VASP was used to calculate effective electron mass and band gap at the r2SCAN level for 15 crystals of space group P2_1/m, and the table reports the values obtained.

```
crystal      electron mass (mₑ)  band gap (eV)
CdPb3Te2Se2                 0.2          0.776
Ge2SnN4                     0.2          1.603
Si5Sn                       0.3          0.406
SiGeSnN4                    0.3          2.267
Rb2Li2SeS                   0.3          3.170
Ag3SnP7                     0.4          0.720
HfTiS4                      0.5          0.883
MgSnO2                      0.6          2.141
PbSO3                       0.7          3.782
Th2BrN2Cl                   0.7          2.915
LuTa3O9                     1.0          3.890
LuScO3                      1.2          4.408
PbTeO3                      1.5          2.803
KLaSiS4                     1.7          3.071
Na2ScPCO7                   4.4          5.019
```

- In general, where the band gap is larger, the effective electron mass is larger too.
- The tendency does not hold for Rb2Li2SeS compared with MgSnO2. Although the band gap of Rb2Li2SeS is larger (3.170 eV against 2.141 eV), its effective electron mass, 0.3 mₑ, is smaller than the 0.6 mₑ of MgSnO2.
- Mean effective electron mass: 1.6 mₑ for the 6 crystals that contain oxygen, 0.5 mₑ for the remaining crystals.